The table lists the transverse speed of sound, elastic constant C11 and mean nearest-neighbour distance of 12 crystals of space group P3m1 that contain sulfur, calculated with Stillinger-Weber in LAMMPS 22 Jul 2025.

```
crystal      transverse speed of sound (km/s)  C11 (GPa)  mean nearest-neighbour distance (Å)
Hg6TeSe3S2                                1.5      77.11                                 2.60
Cd3HgTe2SeS                               1.9      77.30                                 2.64
Zn5CdTe5S                                 2.0      87.17                                 2.58
Zn3Hg3TeS5                                2.2     139.41                                 2.42
Cd5Hg3SeS7                                2.3     109.02                                 2.53
Cd8TeSe4S3                                2.4      99.93                                 2.58
Cd2HgS3                                   2.5     113.58                                 2.53
Cd6TeSeS4                                 2.5     103.45                                 2.55
Zn2CdTeS2                                 2.8     154.22                                 2.45
Zn2CdS3                                   2.8     136.73                                 2.36
Zn5Cd3S8                                  2.8     138.39                                 2.37
Cd6SeS5                                   2.8     114.57                                 2.53
```

A larger mean nearest-neighbour distance is, for most entries, accompanied by a lower elastic constant C11. The trend does not hold for Zn2CdTeS2 and Zn2CdS3. Although the mean nearest-neighbour distance of Zn2CdTeS2, 2.45 Å, is larger than that of Zn2CdS3, 2.36 Å, the elastic constant C11 of Zn2CdTeS2 (154.22 GPa) is higher than that of Zn2CdS3 (136.73 GPa).

Among the entries, 5 crystals contain zinc. Their mean elastic constant C11 is 131.18 GPa, against 99.28 GPa for the rest of the table. Among these crystals, Zn2CdTeS2 has the highest elastic constant C11 (154.22 GPa) and Hg6TeSe3S2 the lowest elastic constant C11 (77.11 GPa).